Data on crystals that contain oxygen: density of states near the Fermi level, density and band gap

For 13 crystals that contain oxygen, the density of states near the Fermi level, density and band gap were calculated with PBEsol using VASP, and the results are given below. Mean atomic masses come from the formulas, not from the calculations. Some of these crystals exist only on paper. Calculations like these do not show whether they can be made.

\begin{tabular}{lrrrrr}
\hline
crystal & structure & DOS within 0.2 eV of the Fermi level (states/eV per atom) & density (g/cm³) & band gap (eV) & mean atomic mass (u) \\
\hline
Pd2PbO3 & Cmmm & 0.58 & 8.897 & 0.00 & 78.01 \\
GaCuTeO & P3m1 & 0.49 & 6.337 & 0.00 & 69.22 \\
AlHgO2 & R-3m & 0.38 & 9.311 & 0.00 & 64.89 \\
Sr2CdOsO6 & Fm-3m & 0.40 & 6.929 & 0.00 & 57.39 \\
ZnGaAuO4 & R3m & 0.26 & 7.998 & 0.00 & 56.58 \\
Sr2NbWO6 & P4/m & 0.24 & 7.151 & 0.00 & 54.80 \\
ZrO & P-62m & 0.05 & 7.061 & 0.00 & 53.61 \\
KNb2BiO6 & P4/mmm & 0.44 & 6.660 & 0.00 & 52.99 \\
SrLaFe2O6 & P4/mmm & 0.31 & 6.544 & 0.00 & 43.42 \\
Ti2FeNiO6 & R3 & 0.67 & 5.090 & 0.00 & 30.63 \\
Na4SrCO & P-6m2 & 0.30 & 2.377 & 0.00 & 29.66 \\
Mg3Cu2O5 & R-3m & 0.70 & 4.978 & 0.00 & 28.00 \\
Ti3AlO6 & R3 & 0.59 & 4.504 & 0.00 & 26.66 \\
\hline
\end{tabular}

Across the table, the density tends to be higher in crystals whose mean atomic mass is higher. GaCuTeO and Sr2NbWO6 go against this tendency. The mean atomic mass of GaCuTeO is higher (69.22 u against 54.80 u), yet its density is lower: 6.337 g/cm³ against 7.151 g/cm³. The volume per atom of GaCuTeO is 18.139 Å³, against 12.725 Å³ for Sr2NbWO6. This explains why GaCuTeO is the less dense crystal despite its heavier atoms, since density is mean atomic mass over volume per atom. At 9.311 g/cm³, the density of AlHgO2 is the highest in the table. The lowest is that of Na4SrCO, at 2.377 g/cm³.